### Table of density, band gap, effective hole mass and mean nearest-neighbour distance for crystals of three elements

The table lists the density, band gap, effective hole mass and mean nearest-neighbour distance of 18 crystals of three elements, calculated with PBEsol in SIESTA 5.4.2.

| crystal | structure | density (g/cm³) | band gap (eV) | hole mass (mₑ) | mean nearest-neighbour distance (Å) |
|---|---|---|---|---|---|
| SiGeO4 | P6_3 | 2.8 | 4.21 | 2.05 | 1.65 |
| HfSiO4 | I4_1/amd | 7.0 | 5.26 | 2.22 | 1.71 |
| NbAlO4 | C2/m | 4.3 | 3.44 | 2.80 | 1.87 |
| HfTi3O8 | I-42m | 6.2 | 2.46 | 1.32 | 1.90 |
| AlInO3 | Cm | 5.4 | 1.49 | 1.49 | 1.92 |
| ZrSnO3 | P4mm | 6.0 | 1.30 | 0.49 | 2.10 |
| LaScO3 | P3m1 | 5.7 | 3.53 | 1.96 | 2.18 |
| Cs2PdF6 | Fm-3m | 4.7 | 2.18 | 4.43 | 2.20 |
| La5YO9 | Cm | 6.6 | 3.75 | 2.39 | 2.36 |
| AlGa3P4 | Cm | 3.6 | 1.51 | 0.24 | 2.37 |
| Al5As4P | R3m | 3.4 | 1.34 | 0.26 | 2.44 |
| Li4Cl3F | Pm-3m | 2.2 | 5.79 | 1.54 | 2.45 |
| Li4HgP2 | R-3m | 3.6 | 0.51 | 0.59 | 2.49 |
| Al2SbAs | P3m1 | 4.0 | 0.38 | 0.23 | 2.53 |
| NbAu3Se4 | P-43m | 7.5 | 0.63 | 0.47 | 2.56 |
| Cs2PtCl6 | Fm-3m | 4.3 | 1.80 | 3.19 | 2.61 |
| NaLi2P | Heusler | 1.9 | 1.34 | 0.35 | 2.70 |
| Cs2PtS2 | Immm | 6.3 | 1.11 | 0.95 | 2.81 |

The effective hole mass ranges from 0.23 mₑ for Al2SbAs to 4.43 mₑ for Cs2PdF6. Most crystals with a larger band gap also show a larger effective hole mass, although the pattern is not strict. Compare Li4Cl3F and Cs2PdF6: the band gap is 5.79 eV for Li4Cl3F and 2.18 eV for Cs2PdF6, yet the effective hole mass of Li4Cl3F, 1.54 mₑ, is smaller than that of Cs2PdF6, 4.43 mₑ. The mean effective hole mass is 2.86 mₑ among the 3 crystals that contain caesium and 1.23 mₑ among the others.